**Fermi velocity and density of states near the Fermi level of crystals of space group R-3m that contain carbon**

For 8 crystals of space group R-3m that contain carbon, the table gives the Fermi velocity and density of states near the Fermi level as calculated with PBEsol. The calculations were run in SIESTA 5.4.2. I should mention that the geometries were relaxed with PBE before these calculations were done. The mean atomic mass is given by the formula alone, so it is not a calculated result.

| crystal | mean atomic mass (u) | mean Fermi velocity (×10⁵ m/s) | DOS within 0.2 eV of the Fermi level (states/eV per atom) |
|---|---|---|---|
| TiWC2 | 63.9 | 5.87 | 0.319 |
| TiNbC2 | 41.2 | 6.06 | 0.322 |
| HfCrC2 | 63.6 | 2.96 | 0.625 |
| Nb2CN | 53.0 | 7.26 | 0.311 |
| HfTaC2 | 95.9 | 7.46 | 0.280 |
| NbVC2 | 42.0 | 4.78 | 0.443 |
| TaWC2 | 97.2 | 7.36 | 0.380 |
| Ti2C | 35.9 | 2.89 | 0.629 |

Looking down the columns, the crystals with the higher Fermi velocity usually have the lower density of states near the Fermi level. TaWC2 and TiWC2 go against this. The Fermi velocity of TaWC2 is higher (7.36 ×10⁵ m/s against 5.87 ×10⁵ m/s), but its density of states near the Fermi level is higher than that of TiWC2 (0.380 states/eV per atom against 0.319 states/eV per atom). Of all the crystals here, HfTaC2 has the highest Fermi velocity (7.46 ×10⁵ m/s), while Ti2C has the lowest (2.89 ×10⁵ m/s).